For each of 10 point defects in crystals that contain iron, the workflow calculated the density of states near the Fermi level and maximum atomic spin moment with LDA, using Quantum ESPRESSO. The results are collected in the following table. A prior relaxation with PBEsol provided the crystal structures on which these calculations are based.

| crystal | crystal structure | defect | DOS within 0.4 eV of the Fermi level (states/eV per atom) | max. spin moment of an atom (μB) |
|---|---|---|---|---|
| ScFe2 | P6_3/mmc | 12.5% Cu | 1.1 | 1.36 |
| Fe | R-3m | 11.1% Co, +4.5% biaxial strain in the (111) plane | 0.8 | 2.42 |
| FeNiPt | P3m1 | 25% Ga | 1.0 | 2.63 |
| Ba2NbFeO6 | P4/mmm | 8.33% F | 0.3 | 3.07 |
| FeNi3 | Cu3Au type | 25% Zn | 0.8 | 2.72 |
| MnFeCo3Ni3 | P-4m2 | 16.7% Cu | 1.2 | 2.66 |
| Fe3Ni4Pd3Pt2 | P2/m | 25% Cu | 1.0 | 3.07 |
| Fe3Co2Ni | P4/mmm | 16.7% Pt | 1.0 | 2.84 |
| FeN | I-4m2 | 12.5% Se, +2.4% biaxial strain in the (001) plane | 0.8 | 0.55 |
| VFeRu2 | Heusler | 25% Ta | 1.0 | 2.94 |

Within this set of crystals, the density of states near the Fermi level does not depend on the maximum atomic spin moment in any evident manner. For the 5 entries that contain nickel, the maximum atomic spin moment averages 2.78 μB, compared with 2.07 μB for all other entries.